We calculated the mean nearest-neighbour distance, density and formation energy of 16 crystals that contain selenium. The method was PET-OMAD-S, and the program was UPET 0.3.1. The results fill the table below. No calculation went into the mean atomic mass. The formula determines it.

| crystal | structure | mean nearest-neighbour distance (Å) | density (g/cm³) | formation energy (eV/atom) | mean atomic mass (u) |
|---|---|---|---|---|---|
| P2Se5 | Fdd2 | 2.1693 | 3.9 | 0.12 | 65.3 |
| AgSe | rock salt | 2.6935 | 7.9 | -0.02 | 93.4 |
| Sb2Se3 | P6_1 | 2.6125 | 5.3 | -0.15 | 96.1 |
| Hg5Se2S3 | Cm | 2.5591 | 7.8 | -0.19 | 125.7 |
| CdHg2Se3 | Cm | 2.6433 | 7.3 | -0.32 | 125.1 |
| Cd3Hg3TeSe2S3 | P31m | 2.5740 | 6.6 | -0.34 | 110.1 |
| Pb6Te5Se | P2/m | 3.1619 | 8.3 | -0.39 | 163.3 |
| CdPb2TeSe2 | Immm | 2.9564 | 8.1 | -0.44 | 135.4 |
| CdPbSe2 | R-3m | 2.8842 | 7.9 | -0.50 | 119.4 |
| SnPb4Se5 | R-3m | 3.0295 | 8.0 | -0.51 | 134.2 |
| Li2NbBiSe6 | R-3 | 2.6024 | 6.0 | -0.51 | 79.0 |
| Na3BiSe4 | Cmmm | 2.9006 | 4.9 | -0.60 | 74.2 |
| Al3InHg2Se8 | C2 | 2.4557 | 5.6 | -0.61 | 87.8 |
| MgSnPb4Se2S4 | Pm | 2.8301 | 7.0 | -0.64 | 104.8 |
| Li3PSe2S2 | P-42m | 2.2533 | 2.7 | -0.84 | 34.2 |
| Sc3PbSe4 | Pm-3m | 2.8027 | 6.2 | -1.24 | 82.2 |

At the top for mean nearest-neighbour distance stands Pb6Te5Se, with 3.1619 Å. At the bottom stands P2Se5, with 2.1693 Å. Crystals with a higher density mostly have a larger mean nearest-neighbour distance as well. The rule is not strict, though. The tendency does not hold for Hg5Se2S3 and Na3BiSe4. With 7.8 g/cm³ against 4.9 g/cm³, Hg5Se2S3 has the higher density, but with 2.5591 Å against 2.9006 Å, its mean nearest-neighbour distance is smaller. Calculations like these cannot tell whether every one of these crystals can actually be made. Some exist only on paper.